The table below gives the formation energy and mean nearest-neighbour distance of 7 crystals of space group Cmcm that contain lead, all calculated with r2SCAN in VASP 6.6.1.

| crystal | formation energy (eV/atom) | mean nearest-neighbour distance (Å) |
|---|---|---|
| BaZr2PbO6 | -3.19 | 2.217 |
| CsPbI3 | -1.34 | 3.375 |
| InPbI3 | -0.81 | 3.276 |
| AgPbI3 | -0.63 | 3.116 |
| Na9Pb4 | -0.25 | 3.196 |
| LaCoPb2 | -0.25 | 2.751 |
| Ge3Pb | 0.15 | 2.519 |

Ge3Pb has the highest formation energy in the table (0.15 eV/atom). The lowest formation energy belongs to BaZr2PbO6 (-3.19 eV/atom). Sorting by mean nearest-neighbour distance does not sort the formation energy in any recognizable way.